Computed values: maximum atomic spin moment and degree of spin polarisation near the Fermi level of crystals of four elements

In this example, GPAW and LDA were used to calculate the maximum atomic spin moment and degree of spin polarisation near the Fermi level for 18 crystals of four elements, and the results are collected in the table below. These calculations start from structures that had already been relaxed with PBEsol. Keep in mind that the mean atomic mass needs no calculation of this kind, since the formula already fixes it. One caution: a calculation like this cannot show that all of these crystals can be made, and some of them exist only on paper.

| crystal | structure | max. spin moment of an atom (μB) | degree of spin polarisation (%) | mean atomic mass (u) |
|---|---|---|---|---|
| GaFe4Os2Sn | Amm2 | 2.03 | 22 | 99 |
| Mn3HgTe3S | P3m1 | 4.23 | 40 | 98 |
| AlFePtRh | Pmmm | 2.84 | 69 | 95 |
| MnGaNiPt | F-43m | 3.31 | 28 | 95 |
| CrAgTeSe | R3m | 2.83 | 99 | 92 |
| Ba2CuMoSe6 | I4/m | 0.94 | 74 | 91 |
| Cr2GaCuSe6 | R3 | 2.30 | 48 | 71 |
| Mn2GaInNi4 | R-3m | 3.16 | 26 | 66 |
| MnFe3NiPd | Pm | 2.34 | 14 | 65 |
| Co3Pd2RuSi3 | Amm2 | 0.29 | 11 | 64 |
| MnFePb2O6 | P4/mmm | 2.60 | 28 | 62 |
| KTiPI | R3m | 0.66 | 73 | 61 |
| La2MnNiS6 | Fm-3m | 2.76 | 13 | 58 |
| TiFe2BiO6 | R3 | 3.40 | 12 | 46 |
| KVSeO | Pmm2 | 1.71 | 99 | 46 |
| La2AlFeO6 | P4/mmm | 2.00 | 58 | 46 |
| Sr2VMnO6 | P4/mmm | 2.59 | 27 | 38 |
| LaTiAl2O6 | P-3m1 | 0.77 | 89 | 34 |

A first guess might be that degree of spin polarisation near the Fermi level and maximum atomic spin moment go together, but in this table they show no clear relation.